Calculated values of work function, surface energy and mean nearest-neighbour distance for 15 films with (0001) faces follow. Method: PBEsol. Program: unnamed code.

| crystal | crystal structure | film | work function (eV) | surface energy (J/m²) | mean nearest-neighbour distance (Å) |
|---|---|---|---|---|---|
| Mg2PtSn(0001) | P6_3/mmc | 12.6 Å | 2.7 | 1.0 | 2.71 |
| BaMo3Te3(0001) | P6_3/m | 9.1 Å | 3.5 | 0.8 | 2.78 |
| ThCd3(0001) | P6_3/mmc | 9.8 Å | 3.6 | 1.1 | 3.03 |
| Mg3Sn(0001) | P6_3/mmc | 12.9 Å | 3.6 | 0.6 | 3.10 |
| Na3Bi(0001) | P6_3/mmc | 8.4 Å | 3.8 | 0.4 | 3.28 |
| MoPb2(0001) | P6_222 | 5.0 Å | 3.9 | 0.2 | 2.77 |
| HfSn2(0001) | P6_222 | 10.1 Å | 4.0 | 1.4 | 2.93 |
| Zr3C2(0001) | R-3c | 5.4 Å | 4.2 | 2.6 | 2.02 |
| Ti3Ga(0001) | P6_3/mmc | 20.7 Å | 4.2 | 2.2 | 2.75 |
| MoSiSn(0001) | P3_212 | 11.7 Å | 4.3 | 1.4 | 2.58 |
| Ti(0001) | hcp | 4.6 Å | 4.3 | 2.0 | 2.63 |
| Pt2Si3(0001) | P6_3/mmc | 12.1 Å | 4.3 | 1.3 | 2.43 |
| Te(0001) | P3_221 | 10.0 Å | 4.4 | 0.5 | 2.80 |
| Co(0001) | hcp | 6.0 Å | 5.2 | 2.6 | 2.41 |
| Ni(0001) | R-3m | 12.0 Å | 5.2 | 2.3 | 2.43 |

- The mean nearest-neighbour distance is largest for Na3Bi(0001) and smallest for Zr3C2(0001), at 3.28 Å and 2.02 Å.
- Where the surface energy is higher, the mean nearest-neighbour distance is mostly smaller.
- The tendency fails for ThCd3(0001) compared with MoPb2(0001): surface energy 1.1 J/m² against 0.2 J/m², yet mean nearest-neighbour distance 3.03 Å against 2.77 Å, so its mean nearest-neighbour distance is larger despite its higher surface energy.